Listed: band gaps of 9 crystals that contain sulfur, computed with PBEsol+D3 in SIESTA 5.4.2. Relaxation of the structures was done earlier, with r2SCAN, a different method. Mean atomic masses are taken from the formulas, not from the calculations.

```
crystal,structure,mean atomic mass (u),band gap (eV)
MgAg2SnS4,Ama2,60.9,0.451
ZnAg2SnS4,Ama2,66.0,0.160
Ag2HgSnS4,Ama2,82.9,0.000
Ag4SiGeS6,P1,60.4,0.892
AlGa2Ag3S6,P31c,56.9,1.057
GaCuS2,I-42d,49.3,1.069
Cd4TeSe2S,Pm,95.9,0.428
Ga2GeS,I-42d,61.0,0.793
AlGaAg2S4,I-4,55.1,1.644
```

A larger band gap mostly goes with a lower mean atomic mass here. The trend is not followed by Cd4TeSe2S and ZnAg2SnS4. The band gap of Cd4TeSe2S is larger (0.428 eV, against 0.160 eV for ZnAg2SnS4), while the mean atomic mass of Cd4TeSe2S, at 95.9 u, is higher than the 66.0 u of ZnAg2SnS4. The largest band gap is found for AlGaAg2S4 (1.644 eV), the smallest for Ag2HgSnS4 (0.000 eV). Calculated band gaps at the PBEsol+D3 level are usually lower than measured ones.